The table lists the volume per atom and formation energy of 13 crystals that contain selenium, calculated with PBEsol in VASP 6.6.1.

```
crystal            volume per atom (Å³)  formation energy (eV/atom)
YAlSe3 (P6_3/mmc)                25.127                     -1.2352
In2TeSe (Ima2)                   28.623                     -0.3231
Cr2AlCuSe6 (R3)                  18.991                     -0.4476
Y2GaInSe6 (P-6m2)                26.942                     -1.0533
LiAsSe2 (P4/mmm)                 19.191                     -0.4914
AlInSe3 (C2/m)                   23.965                     -0.6006
Hf3TiSe8 (Cmmm)                  21.705                     -0.9064
Hg5Se2S3 (R-3m)                  21.389                     -0.0735
LiInSe2 (I-42d)                  25.846                     -0.8397
Li2TaVSe6 (R3)                   20.324                     -0.7074
V2SeS (Pmmn)                     14.080                     -0.8524
Cu3AsSe3S (R3m)                  18.930                     -0.0199
Pb2SeS (Imma)                    27.074                     -0.5387
```

Of all entries, In2TeSe has the largest volume per atom (28.623 Å³) and V2SeS the smallest volume per atom (14.080 Å³). Knowing the formation energy of a crystal in this table tells little about its volume per atom.